For 14 crystals that contain titanium, the table lists mean nearest-neighbour distance and formation energy as calculated at the PBE level in the unnamed code.

```json
[
  {"crystal": "Y2ScTiO6 (I4/m)", "mean nearest-neighbour distance (Å)": 2.07, "formation energy (eV/atom)": -3.194},
  {"crystal": "HfTiWO6 (Imm2)", "mean nearest-neighbour distance (Å)": 2.12, "formation energy (eV/atom)": -2.532},
  {"crystal": "TiNb2N3 (C2/m)", "mean nearest-neighbour distance (Å)": 2.14, "formation energy (eV/atom)": -1.229},
  {"crystal": "Hf2TiCN2 (I4/mmm)", "mean nearest-neighbour distance (Å)": 2.21, "formation energy (eV/atom)": -1.465},
  {"crystal": "Ti4PdPt3Si8 (Pm)", "mean nearest-neighbour distance (Å)": 2.48, "formation energy (eV/atom)": -0.489},
  {"crystal": "ZrTi3Si8 (Cm)", "mean nearest-neighbour distance (Å)": 2.51, "formation energy (eV/atom)": -0.571},
  {"crystal": "La2TiCuS6 (Fm-3m)", "mean nearest-neighbour distance (Å)": 2.53, "formation energy (eV/atom)": -1.278},
  {"crystal": "ZrHfTi2Cr8 (P3m1)", "mean nearest-neighbour distance (Å)": 2.57, "formation energy (eV/atom)": -0.064},
  {"crystal": "TiNiSn (half-Heusler)", "mean nearest-neighbour distance (Å)": 2.58, "formation energy (eV/atom)": -0.537},
  {"crystal": "Ti3TaSi4 (Pmmm)", "mean nearest-neighbour distance (Å)": 2.60, "formation energy (eV/atom)": -0.455},
  {"crystal": "Ti2SiGe (C2/m)", "mean nearest-neighbour distance (Å)": 2.62, "formation energy (eV/atom)": -0.500},
  {"crystal": "ZrHfTi2Mo8 (P3m1)", "mean nearest-neighbour distance (Å)": 2.76, "formation energy (eV/atom)": -0.050},
  {"crystal": "ZrHfTi2W8 (P3m1)", "mean nearest-neighbour distance (Å)": 2.79, "formation energy (eV/atom)": -0.033},
  {"crystal": "ZrTi2 (I4/mmm)", "mean nearest-neighbour distance (Å)": 2.90, "formation energy (eV/atom)": 0.074}
]
```

At the top end of formation energy is ZrTi2 with 0.074 eV/atom. At the bottom end is Y2ScTiO6 with -3.194 eV/atom. I see a general tendency for formation energy and mean nearest-neighbour distance to increase together. ZrHfTi2Cr8 goes against this. Its formation energy is higher than that of Ti2SiGe (-0.064 eV/atom against -0.500 eV/atom), yet its mean nearest-neighbour distance is smaller (2.57 Å against 2.62 Å). The 5 crystals that contain zirconium have a mean formation energy of -0.129 eV/atom, against -1.298 eV/atom for the others. I find a steady increase in formation energy as one element moves down its group: ZrHfTi2Cr8 -0.064 eV/atom, ZrHfTi2Mo8 -0.050 eV/atom, ZrHfTi2W8 -0.033 eV/atom.